**Crystals that contain oxygen: shear modulus, volume per atom and density**

The following table contains shear modulus, volume per atom and density for 10 crystals that contain oxygen. The values were calculated with UPET 0.3.1 at the PET-OMat-S level.

| crystal | structure | shear modulus (GPa) | volume per atom (Å³) | density (g/cm³) |
|---|---|---|---|---|
| Hf3VO8 | Cmmm | 107.43 | 10.5 | 9.42 |
| Hf2TiVO8 | Pmmm | 103.43 | 11.6 | 6.95 |
| Ir2RuWO8 | P2/m | 96.61 | 11.2 | 9.88 |
| Mn2NiO3 | P-3m1 | 74.92 | 10.8 | 5.56 |
| CrRuO3 | R3c | 64.12 | 10.6 | 6.29 |
| Ba2TaSbO6 | P4/mmm | 61.09 | 15.6 | 7.18 |
| Na2TaO3 | C2/m | 55.76 | 12.1 | 6.31 |
| HfTi2SnO8 | P2 | 44.94 | 13.0 | 5.54 |
| Mg3CdO4 | Cm | 37.64 | 13.3 | 3.88 |
| SiO2 | C2 | 22.23 | 17.5 | 1.90 |

The shear modulus ranges from 22.23 GPa for SiO2 to 107.43 GPa for Hf3VO8. Crystals with a larger volume per atom tend to have a lower shear modulus. This tendency is not followed by Hf2TiVO8 and CrRuO3. Although Hf2TiVO8 has the larger volume per atom (11.6 Å³ against 10.6 Å³), its shear modulus is higher (103.43 GPa against 64.12 GPa). For Ba2TaSbO6 relative to HfTi2SnO8, too, the tendency is not observed. With 15.6 Å³ against 13.0 Å³, the volume per atom of Ba2TaSbO6 is larger, whereas its shear modulus of 61.09 GPa is higher than the value of 44.94 GPa found for HfTi2SnO8.